The table below collects the Poisson's ratio, density and shear modulus of 10 elemental crystals, all of them calculated with MACE-MPA-0 in MACE.

```
crystal	structure	Poisson's ratio	density (g/cm³)	shear modulus (GPa)
Sn	hcp	0.45	7.2	4.66
Au	fcc	0.43	18.1	19.48
Sb	bcc	0.41	7.5	11.74
Al	P6_3/mmc	0.36	2.7	24.97
Cu	fcc	0.34	8.8	45.76
Si	diamond	0.26	2.3	49.17
Ge	diamond	0.26	5.2	42.40
Ru	fcc	0.23	12.0	214.75
Mn	bcc	0.23	8.3	77.23
Cr	bcc	0.22	7.3	136.63
```

Of the crystals listed, Sn has the highest Poisson's ratio, 0.45, and Cr the lowest, at 0.22. Comparing the shear modulus with the Poisson's ratio, one finds that a higher shear modulus goes with a lower Poisson's ratio in most of the table. Compare Au and Sb. Although the shear modulus of Au is higher (19.48 GPa against 11.74 GPa), its Poisson's ratio (0.43) is higher than the 0.41 of Sb.